**Minimum direct gap and electron affinity of films that contain selenium: Calculated Values**

This table covers 7 films that contain selenium. Their minimum direct gap and electron affinity come from PBEsol calculations run in GPAW 26.7.0.

```
crystal          crystal structure                    film  minimum direct gap (eV)  electron affinity (eV)
Pb3SeS2(001)                  Immm                  12.7 Å                      0.9                     3.6
MgSe(10-10)               wurtzite                   3.7 Å                      3.2                     3.1
Mg2TeSe(11-20)                   –  9 Å, Se at the surface                      2.7                     3.4
PbSe(110)                rock salt                   8.6 Å                      1.1                     3.7
NaLiAl2Se4(100)             C222_1                   9.1 Å                      1.2                     3.7
Bi2Se3(100)                   Pnma                  17.5 Å                      1.0                     4.3
NaSbTeSe(11-20)                R3m                   6.3 Å                      0.6                     4.0
```

As the minimum direct gap increases, the electron affinity mostly decreases. PbSe(110) and Pb3SeS2(001) run against this tendency: PbSe(110) has the larger minimum direct gap (1.1 eV against 0.9 eV), yet its electron affinity is larger, 3.7 eV against 3.6 eV. At 4.3 eV, the electron affinity of Bi2Se3(100) is the largest in the set, and at 3.1 eV, that of MgSe(10-10) is the smallest.